## Computed density, band gap and volume per atom for crystals of two elements

For 12 crystals of two elements, I ran r2SCAN+rVV10 calculations in the unnamed plane-wave code and collected the density, band gap and volume per atom in the table below. The mean atomic mass follows from the formula alone and was not computed.

\begin{tabular}{lrrrrr}
\hline
crystal & structure & density (g/cm³) & band gap (eV) & volume per atom (Å³) & mean atomic mass (u) \\
\hline
PbSe & rock salt & 8.2 & 0.56 & 28.95 & 143 \\
GaSe & P6\_3/mmc & 5.0 & 1.47 & 24.58 & 74 \\
MgSe2 & Pa-3 & 4.5 & 2.07 & 22.29 & 61 \\
SrCl2 & R3m & 2.8 & 4.75 & 30.82 & 53 \\
ZrN & rock salt & 7.3 & 0.00 & 11.99 & 53 \\
Ti3Al & Fm-3m & 4.3 & 0.00 & 16.47 & 43 \\
MnCl2 & R-3m & 3.1 & 2.72 & 22.59 & 42 \\
ZnO & P6\_3/mmc & 6.0 & 1.44 & 11.21 & 41 \\
TiAl & WC type & 3.8 & 0.00 & 16.41 & 37 \\
SiC & zinc blende & 3.2 & 1.68 & 10.30 & 20 \\
BN & R3m & 2.3 & 4.63 & 8.80 & 12 \\
NaH & P6\_3/mmc & 1.2 & 3.59 & 16.16 & 12 \\
\hline
\end{tabular}

There is a tendency for the mean atomic mass to be higher where the volume per atom is larger. Compare MnCl2 with ZrN: at 22.59 Å³ against 11.99 Å³, the volume per atom of MnCl2 is larger, while its mean atomic mass of 42 u is lower than the 53 u of ZrN. The same happens with SrCl2 and GaSe. Although SrCl2 has the larger volume per atom, 30.82 Å³ against 24.58 Å³, its mean atomic mass of 53 u is lower than that of GaSe, which is 74 u. The 3 crystals that contain selenium have a mean volume per atom of 25.27 Å³, against 16.08 Å³ for the rest. The extremes of the volume per atom are SrCl2 at 30.82 Å³ and BN at 8.80 Å³.